## A table of defect formation energy and gap between filled and empty levels for point defects in crystals that contain tellurium

Calculations with PBEsol in Quantum ESPRESSO 7.5 supply the defect formation energy and gap between filled and empty levels of 10 point defects in crystals that contain tellurium, which the following table sets side by side.

```
crystal      crystal structure                                                       defect  defect formation energy (eV)  gap between filled and empty levels (eV)
SnPbTe2                   R-3m                          Pb-on-Te antisite, cell of 28 atoms                         1.739                                     0.000
GeSnTe2                     Pm                            Te interstitial, cell of 25 atoms                         2.412                                     0.000
Sn3TeSe2                 P-3m1         Sn vacancy (next to 3 Se and 3 Te), cell of 23 atoms                         0.940                                     0.000
GeSb2Te3Se                   –  Sb vacancy (next to 3 Se and 3 Te), sheet, cell of 27 atoms                         0.746                                     0.000
ZnTe                  wurtzite                          Zn-on-Te antisite, cell of 36 atoms                         4.225                                     0.000
Zn3Hg3TeSe5               P3m1                            Hg interstitial, cell of 37 atoms                         0.871                                     0.081
TeSe5                       C2                            Te interstitial, cell of 37 atoms                         1.991                                     0.152
Zn3Te2S                   P3m1                   Te vacancy (site 2 of 4), cell of 35 atoms                         2.891                                     0.216
Sb2TeSeS                     –            Te vacancy (3-fold site), sheet, cell of 19 atoms                         1.094                                     0.397
ZnCd2Te3                 I-4m2                          Zn-on-Cd antisite, cell of 30 atoms                        -0.021                                     0.736
```

The highest defect formation energy belongs to the Zn-on-Te antisite in ZnTe (4.225 eV) and the lowest to the Zn-on-Cd antisite in ZnCd2Te3 (-0.021 eV). We find no obvious pattern linking the defect formation energy to the gap between filled and empty levels across the table. The 5 crystals that contain selenium have a mean defect formation energy of 1.128 eV, while the others average 2.249 eV. The defects are neutral, and their energies refer to atoms exchanged with the pure elements.